Density and mean nearest-neighbour distance, computed for crystals that contain barium

Listed here are 11 crystals that contain barium with their density and mean nearest-neighbour distance. The values come from calculations with SevenNet-0, run in SevenNet 0.13.0.

| crystal | structure | density (g/cm³) | mean nearest-neighbour distance (Å) |
|---|---|---|---|
| Ba2LiReO6 | Fm-3m | 6.719 | 2.14 |
| BaCaRu2O6 | P4/mmm | 6.188 | 2.14 |
| BaCaTi2O6 | Fm-3m | 4.917 | 2.15 |
| Ba2ScTaO6 | Pmm2 | 6.837 | 2.18 |
| Ba2FeMoO6 | P4/mmm | 6.301 | 2.19 |
| BaZr2PbO6 | Amm2 | 6.742 | 2.19 |
| BaAg2O2 | I4_1/amd | 6.563 | 2.21 |
| Ba6HfTiO10 | I-42m | 5.908 | 2.27 |
| Ba2HfPbO6 | P4/mmm | 8.034 | 2.28 |
| Ba2MgF6 | P-3m1 | 4.415 | 2.38 |
| BaTe | rock salt | 4.968 | 3.54 |

Sorting the table by density does not bring the mean nearest-neighbour distances into any clear order.